This file holds density and volume per atom for 15 crystals of two elements. The values come from optB88-vdW calculations run in VASP 6.6.1.

```
crystal  structure  density (g/cm³)  volume per atom (Å³)
TlI      rock salt             6.39                  43.1
Si3Sn         Fmm2             3.35                  25.2
ZrSe2     fluorite             5.75                  24.0
Si3Ge        P-6m2             3.06                  21.3
PdSb     NiAs type             8.92                  21.2
Zr2Ta         P3m1             9.56                  21.0
Ti3Sn     P6_3/mmc             6.10                  17.9
Ti3Ga     P6_3/mmc             5.50                  16.1
TiRh     CsCl type             8.39                  14.9
MoP        WC type             7.17                  14.7
MnAs          Pnma             7.50                  14.4
Cu2O         Pn-3m             5.99                  13.2
WO2            R3m            10.31                  11.6
BN        P6_3/mmc             2.29                   9.0
MoB2        P6/mmm             7.32                   8.9
```

TlI has the largest volume per atom in the table, 43.1 Å³. MoB2 has the smallest volume per atom, 8.9 Å³. Knowing the density of a crystal here does not help predict its volume per atom. Density is the mean atomic mass divided by the volume per atom. With mass in u and volume in Å³, multiply by 1.6605 to get g/cm³.